Table of layer spacing, band gap and energy above the bulk for sheets that contain tellurium

Here are layer spacing, band gap and energy above the bulk for 9 sheets that contain tellurium. The calculations used PBEsol+D3(BJ) and were carried out in SIESTA.

| crystal | form | layer spacing (Å) | band gap (eV) | energy above the bulk (J/m²) |
|---|---|---|---|---|
| In4TeSe2S | 2 layers | 8.29 | 1.094 | 0.488 |
| Ga2In2TeSe3 | 2 layers | 8.15 | 1.015 | 0.503 |
| InTe | 2 layers | 8.52 | 0.991 | 0.561 |
| HgPbTeSe | 2 layers | 8.13 | 0.394 | 0.597 |
| BiSbTe3 | 2 layers | 9.93 | 0.493 | 0.798 |
| Bi2Te3 | 3 layers | 9.96 | 0.489 | 0.819 |
| Bi3SbTe6 | 2 layers | 9.96 | 0.551 | 0.819 |
| Sb2As2Te5Se | 2 layers | 9.57 | 0.410 | 0.840 |
| BiSbTe2Se | 3 layers | 9.63 | 0.279 | 0.908 |

The energy above the bulk ranges from 0.488 J/m² for In4TeSe2S to 0.908 J/m² for BiSbTe2Se. Where the energy above the bulk is higher, the band gap is usually smaller.

Compare Bi3SbTe6 with HgPbTeSe. The energy above the bulk of Bi3SbTe6, 0.819 J/m², is higher than the 0.597 J/m² of HgPbTeSe. The band gap of Bi3SbTe6, 0.551 eV, is larger than the 0.394 eV of HgPbTeSe. This goes against the tendency. For the 3 crystals that contain indium, the energy above the bulk averages 0.517 J/m². For all others it averages 0.797 J/m².